Below are the defect formation energy and gap between filled and empty levels of 8 point defects in crystals that contain tin. They were calculated, not measured. The method was PBE, and the program was VASP.

```
crystal     crystal structure                                                   defect  defect formation energy (eV)  gap between filled and empty levels (eV)
Si2GeSn                 P-4m2                             Sn vacancy, cell of 31 atoms                           2.7                                       0.0
SnPbSeS                   R3m                      Se-on-Sn antisite, cell of 28 atoms                           1.8                                       0.2
Si3Ge4Sn                 Amm2                         H interstitial, cell of 33 atoms                           1.2                                       0.0
Ge7Sn                    Pmm2                         H interstitial, cell of 33 atoms                           1.1                                       0.0
Ge3Sn                    P3m1                         H interstitial, cell of 33 atoms                           1.0                                       0.0
Sn2SeS3                  Ima2                        Sn interstitial, cell of 25 atoms                           0.2                                       0.0
HfSn2Se2S4                  –  Se-on-S antisite (site 3 of 4), sheet, cell of 27 atoms                           0.2                                       0.7
Si6Ge7Sn                  R3m                        Li interstitial, cell of 43 atoms                           0.1                                       0.0
```

In this table, the gap between filled and empty levels does not follow the defect formation energy in any clear way. No crystal in the table exceeds the defect formation energy of the Sn vacancy in Si2GeSn, which is 2.7 eV. None falls below that of the Li interstitial in Si6Ge7Sn, which is 0.1 eV.

The energies are for neutral defects. The pure elements serve as the source and sink of exchanged atoms.